Using r2SCAN in VASP, we computed the substitution energy and density of states near the Fermi level of 8 molybdenum-doped crystals. The table summarizes what came out.

| crystal | crystal structure | defect | substitution energy (eV) | DOS within 0.4 eV of the Fermi level (states/eV per atom) |
|---|---|---|---|---|
| TaN | WC type | Mo-doped, cell of 36 atoms | 1.6 | 0.08 |
| TaNbVN3 | R3 | Mo-doped, cell of 24 atoms | 1.4 | 0.12 |
| HfAl3 | I4/mmm | Mo-doped, cell of 40 atoms | 1.1 | 0.29 |
| V2AlC | P6_3/mmc | Mo-doped, cell of 32 atoms | 0.7 | 0.53 |
| Cr23C6 | Fm-3m | Mo-doped, cell of 29 atoms | 0.5 | 0.78 |
| TiTaAl6 | Cmmm | Mo-doped, cell of 32 atoms | 0.0 | 0.28 |
| W2C | P-31m | Mo-doped, cell of 27 atoms | −0.3 | 0.53 |
| TaBe2 | cubic Laves | Mo-doped, cell of 24 atoms | −0.5 | 0.53 |

Of the crystals listed, Mo-doped Cr23C6 has the highest density of states near the Fermi level (0.78 states/eV per atom) and Mo-doped TaN has the lowest density of states near the Fermi level (0.08 states/eV per atom). Sorting by density of states near the Fermi level and by substitution energy gives broadly opposite orders, since crystals with a higher density of states near the Fermi level tend to have a lower substitution energy. Mo-doped V2AlC and Mo-doped TiTaAl6 go against this tendency. The density of states near the Fermi level of Mo-doped V2AlC (0.53 states/eV per atom) is higher than that of Mo-doped TiTaAl6 (0.28 states/eV per atom), yet its substitution energy (0.7 eV) is higher than the substitution energy of Mo-doped TiTaAl6 (0.0 eV). Averaged over the 3 crystals that contain carbon, the density of states near the Fermi level is 0.61 states/eV per atom, compared with 0.26 states/eV per atom for the remaining crystals.

Each defect is taken as neutral, and its energy is given for exchange of atoms with the pure elements.